Below are volume per atom, density and maximum zone-centre phonon frequency without LO shift for 13 crystals of space group P3m1. The values were computed with MACE-MPA-0, using MACE 0.3.16.

| crystal | volume per atom (Å³) | density (g/cm³) | max. phonon at Γ, no LO shift (cm⁻¹) |
|---|---|---|---|
| MgZn3Se2S2 | 22.812 | 4.0 | 345.8 |
| Y2Al3BN6 | 12.526 | 3.9 | 1025.8 |
| Au7SiGe | 18.027 | 15.1 | 174.5 |
| Al3NiPt | 15.110 | 7.4 | 355.6 |
| Ta3Nb5N8 | 10.907 | 10.7 | 562.2 |
| Ni2Ir5Si2Ge2 | 14.070 | 13.7 | 354.6 |
| Zr3Mo3CN5 | 11.441 | 7.8 | 493.5 |
| In8Sb3As3P2 | 31.199 | 5.2 | 315.4 |
| TiPd6Si3Ge3 | 15.926 | 7.9 | 377.2 |
| Cu2AsCl | 19.536 | 5.0 | 240.4 |
| Ni5Ru2Si2Ge2 | 12.892 | 8.2 | 366.0 |
| LaYSe3 | 28.912 | 5.3 | 186.1 |
| MgZn2SnO4 | 13.771 | 5.1 | 534.6 |

Volume per atom ranges from 10.907 Å³ for Ta3Nb5N8 to 31.199 Å³ for In8Sb3As3P2. The table shows a tendency toward a lower maximum zone-centre phonon frequency without LO shift in crystals with a larger volume per atom. Against the tendency: volume per atom 31.199 Å³ for In8Sb3As3P2 and 18.027 Å³ for Au7SiGe, maximum zone-centre phonon frequency without LO shift 315.4 cm⁻¹ and 174.5 cm⁻¹. The maximum zone-centre phonon frequency without LO shift of In8Sb3As3P2 is thus higher despite its larger volume per atom. Likewise, TiPd6Si3Ge3 has a larger volume per atom than Ni2Ir5Si2Ge2 (15.926 Å³ against 14.070 Å³) and still a higher maximum zone-centre phonon frequency without LO shift (377.2 cm⁻¹ against 354.6 cm⁻¹). The mean volume per atom is 11.625 Å³ among the 3 crystals that contain nitrogen and 19.226 Å³ among the others.

Synthesizability is not addressed here. Some of the crystals are known only on paper.